## Computed gap between filled and empty levels and maximum atomic spin moment of point defects in crystals that contain oxygen

Here 13 point defects in crystals that contain oxygen are listed with gap between filled and empty levels and maximum atomic spin moment. These values were calculated in VASP 6.6.1 with PBE0. Relaxation of the structures was done separately, with r2SCAN.

```
crystal	crystal structure	defect	gap between filled and empty levels (eV)	max. spin moment of an atom (μB)
VMnCuO4	Cmcm	Hf-doped, cell of 28 atoms	1.001	4.53
Ca4As2O	I4/mmm	10% Sn	1.094	0.29
WSnO4	P2_13	Ga-doped, cell of 24 atoms	2.954	0.46
MgZrTiO5	Amm2	5% N	3.212	0.55
La5YO9	Cm	La vacancy (site 1 of 5), cell of 44 atoms	1.596	0.70
TiSnPb2O6	R3m	Sb-doped, cell of 30 atoms	1.544	0.80
HfSnO4	Pmma	12.5% N	3.499	0.60
Zr2HfTiO8	C222	12.5% N	2.884	0.54
K2O	antifluorite	N-doped, cell of 24 atoms	2.384	0.59
GeSn3O8	Immm	Sn vacancy (site 2 of 2), cell of 23 atoms	1.948	0.73
WO3	P4/ncc	4.17% N	0.000	0.50
BPO4	I-4	Ge-doped, cell of 30 atoms	2.361	0.33
BaZrO3	I4/mcm	8.33% N	0.000	0.64
```

Of the crystals in the table, Hf-doped VMnCuO4 has the largest maximum atomic spin moment, at 4.53 μB. The smallest maximum atomic spin moment belongs to Ca4As2O with 10% Sn, at 0.29 μB. The gap between filled and empty levels does not follow the maximum atomic spin moment in any clear way here.